## The mean nearest-neighbour distance, formation energy and effective hole mass of crystals that contain selenium

For 15 crystals that contain selenium, the following table gives the mean nearest-neighbour distance, formation energy and effective hole mass as calculated with r2SCAN in VASP.

```
crystal       structure  mean nearest-neighbour distance (Å)  formation energy (eV/atom)  hole mass (mₑ)
Ga4CdSb4Se          R3m                               2.6161                      -0.328            0.07
In2Ag2TeSe3          C2                               2.6478                      -0.488            0.15
ZnHgSeS            P3m1                               2.4220                      -0.530            0.20
Cd4HgTe3Se2        Imm2                               2.7568                      -0.540            0.16
Cd4Te3Se          P-43m                               2.7456                      -0.601            0.21
ZnIn2Te2Se2        Fmm2                               2.5723                      -0.615            0.26
MgSnTeSe           Ima2                               2.7679                      -0.637            0.27
NaAgSe           I4/mmm                               2.5951                      -0.661            0.96
Rb4B4Se5S7           P1                               2.2604                      -0.788            1.32
Mg4Hg2SeS5         P3m1                               2.4859                      -1.160            0.33
Li2AlInSe4          I-4                               2.4605                      -1.160            0.58
Mg7Te5SeS            Cm                               2.6530                      -1.177            0.72
Mg5ZnTeSe3S2         Pm                               2.4859                      -1.318            0.56
SrMgSe2          P4/mmm                               2.9745                      -1.742            0.37
Sc2Se3             R-3c                               2.6839                      -1.934            0.34
```

Ga4CdSb4Se has the highest formation energy in the table, -0.328 eV/atom, and Sc2Se3 has the lowest, -1.934 eV/atom. On the whole, the formation energy falls as the effective hole mass rises, with some exceptions. The tendency does not hold for Rb4B4Se5S7 and Sc2Se3. With 1.32 mₑ against 0.34 mₑ, Rb4B4Se5S7 has the larger effective hole mass, yet its formation energy is higher: -0.788 eV/atom against -1.934 eV/atom. Averaged over the 3 crystals that contain cadmium, the formation energy is -0.490 eV/atom, compared with -1.018 eV/atom for the rest.

The calculations do not establish that all of these crystals can be made. Several of them exist only in theory.